**Crystals of two elements: band gaps**

The table below lists the band gaps of 9 crystals of two elements, calculated with PBEsol in SIESTA 5.4.2. The column for the mean atomic mass requires no calculation, as it is given by the formula of each crystal.

```
crystal             mean atomic mass (u)  band gap (eV)
MnO2 (P6_3/mmc)                       29            0.8
AgI (zinc blende)                    117            1.6
BaO2 (I4/mmm)                         56            1.9
InSe (C2/m)                           97            1.1
HfO2 (P2_1/c)                         70            3.9
Mo3Si (Pm-3n)                         79            0.0
MnSe (zinc blende)                    67            0.0
Nd2O3 (P-3m1)                         67            3.8
ZnF2 (rutile)                         34            3.9
```

The band gap does not appear to follow the mean atomic mass in any clear way across this table.